This table collects our PBE results for the lattice parameter c and Drude plasma energy of 15 crystals of the WC type. We run all calculations in GPAW.

| crystal | c (Å) | Drude plasma energy (eV) |
|---|---|---|
| CdAg | 4.7714 | 8.7 |
| IrRu | 4.3498 | 8.0 |
| RuRe | 4.3625 | 7.4 |
| LiIr | 4.4169 | 7.0 |
| AlAg | 4.4392 | 6.9 |
| LiRh | 4.3773 | 6.9 |
| CuPt | 4.3656 | 6.8 |
| LiPt | 4.2648 | 6.8 |
| AlCu | 4.0672 | 6.4 |
| CoCu | 4.2600 | 6.4 |
| LiPd | 4.1825 | 6.0 |
| CuIr | 4.3535 | 5.9 |
| NiCu | 4.1745 | 5.3 |
| MoC | 2.8241 | 4.2 |
| WC | 2.8472 | 3.1 |

MoC gives the smallest lattice parameter c we find in this table, 2.8241 Å, while CdAg gives the largest lattice parameter c, 4.7714 Å. As a tendency, the table pairs a larger lattice parameter c with a higher Drude plasma energy. AlAg and IrRu go against this tendency: AlAg has the larger lattice parameter c (4.4392 Å against 4.3498 Å), yet its Drude plasma energy is lower, 6.9 eV against 8.0 eV.